**Computed minimum direct gap, maximum zone-centre phonon frequency without LO shift and volume per atom across a set of crystals that contain tellurium**

This table reports the minimum direct gap, maximum zone-centre phonon frequency without LO shift and volume per atom of 14 crystals that contain tellurium, calculated with PBE using GPAW. Unlike the other columns, the mean atomic mass comes from the formula alone, not from the calculations.

```
crystal,structure,minimum direct gap (eV),mean atomic mass (u),"max. phonon at Γ, no LO shift (cm⁻¹)",volume per atom (Å³)
Pb2TeSe,P-4m2,0.82,155,117.4,44.69
GeSnTe2,Cm,0.46,112,147.3,30.40
ZnCd3Te4,P-43m,0.70,114,154.4,34.12
Cd2TeSe,P-4m2,0.42,108,154.8,32.63
CeTeO,half-Heusler,0.72,95,175.6,25.46
TeSe2,P4_32_12,0.93,95,190.1,32.18
Zn4TeSe3,P-43m,0.97,78,193.3,24.93
SnPb2TeS2,P3m1,0.29,121,212.4,28.82
Na2Bi2TeS3,Cm,1.27,86,225.2,26.66
LiSbTeSe,P3m1,0.98,84,253.1,26.15
Na2Li2TeSe,R3m,2.12,44,268.3,25.46
KLiCu2Te2,P-3m1,0.79,71,270.5,23.84
Zn3TeS2,I-4m2,1.10,65,292.9,22.95
ZnBeTeSe,P3m1,1.20,70,451.3,23.26
```

Of all entries, Pb2TeSe has the lowest maximum zone-centre phonon frequency without LO shift at 117.4 cm⁻¹, whereas ZnBeTeSe reaches 451.3 cm⁻¹, the highest maximum zone-centre phonon frequency without LO shift listed. There is a general tendency for the volume per atom to be smaller where the maximum zone-centre phonon frequency without LO shift is higher. Compared with CeTeO, SnPb2TeS2 has a higher maximum zone-centre phonon frequency without LO shift (212.4 cm⁻¹ vs. 175.6 cm⁻¹) and still a larger volume per atom (28.82 Å³ vs. 25.46 Å³), contrary to the trend.